# Table of mean nearest-neighbour distance and surface energy for films that contain niobium

Listed here are 9 films that contain niobium with their mean nearest-neighbour distance and surface energy. These are calculated values, obtained with PET-OMat-S in UPET, not measurements.

| crystal | crystal structure | film | mean nearest-neighbour distance (Å) | surface energy (J/m²) |
|---|---|---|---|---|
| Ti2NbN3(001) | I4/mmm | 6.4 Å | 2.111 | 1.148 |
| NbC(001) | rock salt | 11.2 Å | 2.177 | 1.107 |
| Nb2AsP(010) | Imm2 | 8.4 Å | 2.532 | 2.372 |
| NbSi2(001) | I4/mmm | 4.1 Å | 2.551 | 1.800 |
| TiNbSi2(010) | Immm | 4.5 Å | 2.598 | 1.081 |
| NbMoAs4(100) | C2/m | 8.4 Å | 2.707 | 0.201 |
| NbW2(010) | Cmmm | 9.1 Å | 2.716 | 2.840 |
| TaNbAl6(010) | C2/m | 9.6 Å | 2.717 | 1.924 |
| NbAl(010) | Cmmm | 12.9 Å | 2.794 | 1.590 |

- Among these crystals the surface energy is highest for NbW2(010) and lowest for NbMoAs4(100), with values of 2.840 J/m² and 0.201 J/m².
- Sorting the table by the mean nearest-neighbour distance leaves the surface energy without any clear pattern.
- The mean nearest-neighbour distance hardly differs between NbMoAs4(100) and NbW2(010), at 2.707 Å and 2.716 Å. Their surface energies, 0.201 J/m² and 2.840 J/m², differ clearly.